Table of defect formation energy, outward shift of the neighbours and maximum shift of a host atom for point defects in crystals that contain nickel

Using VASP and r2SCAN, we calculated the defect formation energy, outward shift of the neighbours and maximum shift of a host atom for 8 point defects in crystals that contain nickel, and the table shows the results.

\begin{tabular}{lrrrrr}
\hline
crystal & crystal structure & defect & defect formation energy (eV) & mean outward shift of neighbours (Å) & max. shift of a host atom (Å) \\
\hline
Al5Ni2 & P6\_3/mmc & Al-on-Ni antisite (12-fold site), cell of 28 atoms & 2.84 & 0.046 & 0.24 \\
NiGe2 & fluorite & Ge-on-Ni antisite, cell of 24 atoms & 2.68 & 0.139 & 0.14 \\
Al5Ni4Cu & P4/m & Al-on-Ni antisite, cell of 30 atoms & 1.81 & 0.117 & 0.13 \\
AlNiCu & P3m1 & Al-on-Ni antisite, cell of 27 atoms & -0.53 & 0.009 & 0.07 \\
NiSi3P4 & I-42m & Ni-on-Si antisite (site 2 of 2), cell of 32 atoms & 0.02 & -0.052 & 0.06 \\
Al4Ni3Pt & P4/mmm & Al-on-Pt antisite, cell of 32 atoms & 1.74 & 0.020 & 0.06 \\
Al4NiRhRu2 & Pmm2 & Ni-on-Al antisite (next to 6 Al, 2 Rh and 6 Ru), cell of 32 atoms & 2.35 & -0.015 & 0.04 \\
HfTi3Ni4Si4 & P-43m & Ni-on-Ti antisite, cell of 24 atoms & 3.86 & -0.015 & 0.02 \\
\hline
\end{tabular}

Here maximum shift of a host atom and outward shift of the neighbours go hand in hand. Where the maximum shift of a host atom is larger, the outward shift of the neighbours is usually larger too. Compare the Ni-on-Si antisite in NiSi3P4 with the Ni-on-Al antisite in Al4NiRhRu2. The Ni-on-Si antisite in NiSi3P4 has a larger maximum shift of a host atom, 0.06 Å against 0.04 Å, and still its outward shift of the neighbours, at -0.052 Å, is smaller than that of the Ni-on-Al antisite in Al4NiRhRu2, at -0.015 Å. The Ge-on-Ni antisite in NiGe2 has the largest outward shift of the neighbours in the table, at 0.139 Å, and the Ni-on-Si antisite in NiSi3P4 the smallest, at -0.052 Å. Defect energies here describe neutral defects, where atoms are exchanged with the pure elements.